For 13 crystals that contain strontium, band gaps were calculated with PBEsol+D3(BJ) using SIESTA. The results are given below. Mean atomic masses are derived from the formulas, not from the calculations.

```
crystal    structure  band gap (eV)  mean atomic mass (u)
SrMg3O4        Pm-3m            2.0                  28.1
Sr2In2O5        Ima2            1.1                  53.9
SrO        rock salt            3.1                  51.8
SrBiS2F       P4/nmm            0.8                  75.9
SrCd2P2        P-3m1            1.0                  74.9
Sr3PbO         Pm-3m            0.0                  97.2
SrMgO2        P4/mmm            1.9                  36.0
SrCdS2O8        Amm2            3.0                  32.7
SrCa2P2O8       R-3m            5.4                  27.5
SrMg2Bi2       P-3m1            0.6                 110.8
Sr6SnPbO2      Fm-3m            0.0                  88.4
SrMg2Sb2       P-3m1            0.9                  76.0
SrSi6N8         Imm2            3.0                  24.5
```

Where the band gap is larger, the mean atomic mass is usually lower. Compared with SrMg3O4, SrO has a larger band gap (3.1 eV against 2.0 eV) but a higher mean atomic mass (51.8 u against 28.1 u), contrary to the tendency.

Band gaps calculated with PBEsol+D3(BJ) are usually smaller than measured ones.